# Crystals of space group Aem2: density and mean nearest-neighbour distance

Each row is one of 7 crystals of space group Aem2. The columns give the density and mean nearest-neighbour distance. These were calculated in UPET with PET-OMAD-S.

| crystal | density (g/cm³) | mean nearest-neighbour distance (Å) |
|---|---|---|
| CdCu2SnTeSe3 | 5.9 | 2.467 |
| CdGeAs2 | 5.5 | 2.464 |
| CdSiAs2 | 5.0 | 2.405 |
| GaSn | 6.2 | 2.685 |
| CdPbAs2 | 6.6 | 2.637 |
| CdSnAs2 | 5.6 | 2.601 |
| Mg4Te2SeS | 3.4 | 2.557 |

Crystals with a larger mean nearest-neighbour distance mostly have a higher density. Mg4Te2SeS is an exception. Its mean nearest-neighbour distance is larger than that of CdGeAs2 (2.557 Å against 2.464 Å). But its density is lower: 3.4 g/cm³ against 5.5 g/cm³.

The mean nearest-neighbour distance ranges from 2.405 Å for CdSiAs2 to 2.685 Å for GaSn. Consider CdSiAs2 2.405 Å, CdGeAs2 2.464 Å, CdSnAs2 2.601 Å, CdPbAs2 2.637 Å. One element goes down a group from each crystal to the next. The mean nearest-neighbour distance rises every time.